**Table of longitudinal speed of sound and volume per atom for crystals of two elements**

The table lists the longitudinal speed of sound and volume per atom of 12 crystals of two elements, all calculated with PBE in the unnamed code.

```
crystal,longitudinal speed of sound (km/s),volume per atom (Å³)
MgIn3 (I4/mmm),2.8,25.457
CdTe (zinc blende),3.1,36.233
Ag2Cl (CdI2 type),3.2,19.982
LuGa3 (Cu3Au type),3.7,18.715
Mn4P (Pm-3m),4.8,16.019
ZrV2 (cubic Laves),4.8,16.559
Nb2W3 (Fmmm),5.1,16.785
SiO2 (P3_121),5.9,13.377
RuAs2 (Pnnm),6.0,17.161
SiGe (P-6m2),6.2,21.994
RuSi (CsCl type),6.8,12.652
BN (wurtzite),16.0,5.969
```

We find the largest volume per atom for CdTe, at 36.233 Å³, and the smallest volume per atom for BN, at 5.969 Å³. Where the volume per atom is larger, the longitudinal speed of sound tends to be lower. SiGe and Mn4P break the tendency. The volume per atom is larger for SiGe (21.994 Å³, against 16.019 Å³), while the longitudinal speed of sound is higher for SiGe (6.2 km/s, against 4.8 km/s).